For 6 crystals of space group Pmm2, the transverse speed of sound, Drude plasma energy and maximum zone-centre phonon frequency without LO shift were calculated with r2SCAN using the unnamed plane-wave code. The values are given below.

| crystal | transverse speed of sound (km/s) | Drude plasma energy (eV) | max. phonon at Γ, no LO shift (cm⁻¹) |
|---|---|---|---|
| AgIrWMo | 2.7 | 4.815 | 237.0 |
| PtRuW2 | 2.9 | 5.581 | 198.4 |
| PtIrW2 | 3.0 | 5.503 | 190.2 |
| AlCuRh2 | 3.0 | 5.590 | 327.5 |
| TiWC2 | 3.7 | 4.285 | 642.0 |
| VWC2 | 4.2 | 4.905 | 648.6 |

The highest transverse speed of sound in the table is found for VWC2 (4.2 km/s), and the lowest transverse speed of sound for AgIrWMo (2.7 km/s). A higher transverse speed of sound mostly goes together with a higher maximum zone-centre phonon frequency without LO shift in this table. Exceptions exist, such as PtIrW2 compared with AgIrWMo. The transverse speed of sound of PtIrW2 (3.0 km/s) is higher than that of AgIrWMo (2.7 km/s), but its maximum zone-centre phonon frequency without LO shift (190.2 cm⁻¹) is lower than 237.0 cm⁻¹.